The table lists 7 point defects in crystals that contain tellurium together with their maximum shift of a host atom and outward shift of the neighbours, calculated with CHGNet 0.3.0 in the chgnet package.

```
crystal      crystal structure                                                                  defect  max. shift of a host atom (Å)  mean outward shift of neighbours (Å)
Zn6TeSeS4                 P3m1                        Te-on-S antisite (site 4 of 4), cell of 36 atoms                           0.22                                 0.196
MgTe                  wurtzite  Te vacancy, −0.5% biaxial strain in the (0001) plane, cell of 35 atoms                           0.18                                 0.160
MgZn2Te3                  P3m1                              Zn vacancy (site 4 of 4), cell of 35 atoms                           0.10                                 0.084
Bi4Te3Se3                    –                       Te vacancy (3-fold site), sheet, cell of 19 atoms                           0.26                                 0.055
Al3Ga2InTe6                  –                              Al-on-Ga antisite, sheet, cell of 36 atoms                           0.37                                 0.052
HgCdTe2                    R3m                                            Cd vacancy, cell of 27 atoms                           0.23                                 0.000
Ge2TeS                      Pm   Te vacancy, +0.8% biaxial strain in the (001) plane, cell of 31 atoms                           0.86                                -0.254
```

Crystals with a larger outward shift of the neighbours tend to have a smaller maximum shift of a host atom. An exception is the Te-on-S antisite in Zn6TeSeS4 compared with the Zn vacancy in MgZn2Te3. Although the Te-on-S antisite in Zn6TeSeS4 has the larger outward shift of the neighbours, 0.196 Å against 0.084 Å, its maximum shift of a host atom of 0.22 Å is larger than the 0.10 Å of the Zn vacancy in MgZn2Te3. Of all crystals listed, the Te-on-S antisite in Zn6TeSeS4 has the largest outward shift of the neighbours (0.196 Å) and the Te vacancy in Ge2TeS the smallest (-0.254 Å).